**Crystals of space group R3m: maximum zone-centre phonon frequency without LO shift and elastic constant C33**

For 10 crystals of space group R3m, the maximum zone-centre phonon frequency without LO shift and elastic constant C33 were computed at the PET-MAD-S 1.6 level in UPET 0.3.1 and are listed here. The mean atomic mass in the table was taken from the formula, not calculated.

```
crystal	max. phonon at Γ, no LO shift (cm⁻¹)	C33 (GPa)	mean atomic mass (u)
AlB3As2P2	738.44	292	34
ZrNbC	579.55	219	65
Si2Ge7Sn	452.63	129	68
MgRuP2	436.65	153	47
TiSn3TeS7	330.18	98	63
Hf4Te3SeS4	319.91	71	109
In5As4P	311.66	104	90
In7Sb2As4P	308.83	99	98
Mg3ZnTe3Se	304.71	72	75
NaYTeSe	206.05	50	80
```

The elastic constant C33 ranged from 50 GPa for NaYTeSe to 292 GPa for AlB3As2P2. In most cases, the crystals with the higher elastic constant C33 also showed the higher maximum zone-centre phonon frequency without LO shift. An exception to this was found in In5As4P compared with TiSn3TeS7: 104 GPa against 98 GPa for the elastic constant C33, which is higher for In5As4P, but 311.66 cm⁻¹ against 330.18 cm⁻¹ for the maximum zone-centre phonon frequency without LO shift, which is lower for In5As4P. For the 4 crystals that contain tellurium, the mean elastic constant C33 came to 73 GPa, compared with 166 GPa for the others.